The table gives the effective hole mass, mean nearest-neighbour distance and formation energy calculated for 11 crystals that contain aluminium. The calculations were performed with SIESTA at the RPBE level.

| crystal | structure | hole mass (mₑ) | mean nearest-neighbour distance (Å) | formation energy (eV/atom) |
|---|---|---|---|---|
| Ba2NbAlO6 | Fm-3m | 1.21 | 2.1848 | -2.87 |
| Al2O3 | R-3c | 1.23 | 1.8809 | -2.82 |
| ScAl2InO6 | R3 | 2.26 | 1.9547 | -2.58 |
| Al3InO6 | R3 | 2.52 | 1.9247 | -2.41 |
| AlInO3 | R3c | 2.89 | 1.9684 | -2.06 |
| ScAlGaN3 | Imm2 | 0.49 | 2.1037 | -0.98 |
| Al6AsP5 | P31m | 0.42 | 2.4068 | -0.62 |
| Al3As2P | Cmc2_1 | 0.34 | 2.4364 | -0.56 |
| Al6As5P | P31m | 0.31 | 2.4634 | -0.53 |
| AlGaInP3 | P3m1 | 0.25 | 2.4324 | -0.41 |
| AlGaInN3 | Imm2 | 0.55 | 2.1070 | -0.17 |

Of all entries, AlInO3 shows the largest effective hole mass (2.89 mₑ) and AlGaInP3 the smallest (0.25 mₑ). A larger effective hole mass is generally accompanied by a smaller mean nearest-neighbour distance, although the trend is not strict. A deviation is observed for AlInO3 compared with Al2O3. Its effective hole mass is larger (2.89 mₑ against 1.23 mₑ), but its mean nearest-neighbour distance (1.9684 Å) is larger than that of Al2O3 (1.8809 Å). An additional counterexample is provided by Ba2NbAlO6 relative to ScAlGaN3. The larger effective hole mass is found for Ba2NbAlO6 (1.21 mₑ, as opposed to 0.49 mₑ), while the mean nearest-neighbour distance of Ba2NbAlO6, at 2.1848 Å, is larger than that of ScAlGaN3 at 2.1037 Å. A mean effective hole mass of 2.02 mₑ is obtained for the 5 crystals that contain oxygen, and one of 0.39 mₑ for the remaining crystals.